Calculated maximum atomic spin moment and surface energy across films with (110) faces that contain aluminium

Below are 17 films with (110) faces that contain aluminium. For each one the table gives the maximum atomic spin moment and surface energy, as calculated with PBEsol in VASP.

```
crystal        crystal structure    film  max. spin moment of an atom (μB)  surface energy (J/m²)
Mn2AlCu(110)                Pmmm   8.6 Å                               3.2                    1.9
AlFe3Co2(110)             P4/mmm   3.9 Å                               2.8                    2.3
AlFeCo2(110)             Heusler   6.0 Å                               2.7                    2.6
MnAl2Co(110)              P4/mmm   5.9 Å                               2.9                    2.3
Al2CoCu(110)              P4/mmm   6.1 Å                               0.2                    1.8
Al2CoRu(110)              P4/mmm   4.1 Å                               1.0                    2.6
TaMn2Al(110)             Heusler   4.2 Å                               2.0                    2.6
AlCoCuW(110)                P4mm   3.9 Å                               0.9                    2.2
MnAlCdCu(110)               P4mm   8.0 Å                               3.3                    1.5
Al5Co4Pt(110)             P4/mmm   5.9 Å                               0.5                    2.3
Mn2ZnAl(110)              P4/mmm   5.8 Å                               3.1                    2.0
AlFe(110)              CsCl type  10.1 Å                               1.9                    2.3
AlCo2Rh(110)                Pmmm   4.2 Å                               1.6                    1.9
AlCo2Pt(110)                Pmmm   4.3 Å                               1.6                    1.8
Mn2AlAu(110)                Pmmm   9.0 Å                               3.5                    1.5
MnAlFe2(110)             Heusler   7.9 Å                               2.1                    3.0
AlCoCu(110)                 I4mm   6.0 Å                               0.9                    2.0
```

There is no obvious link between surface energy and maximum atomic spin moment among these crystals.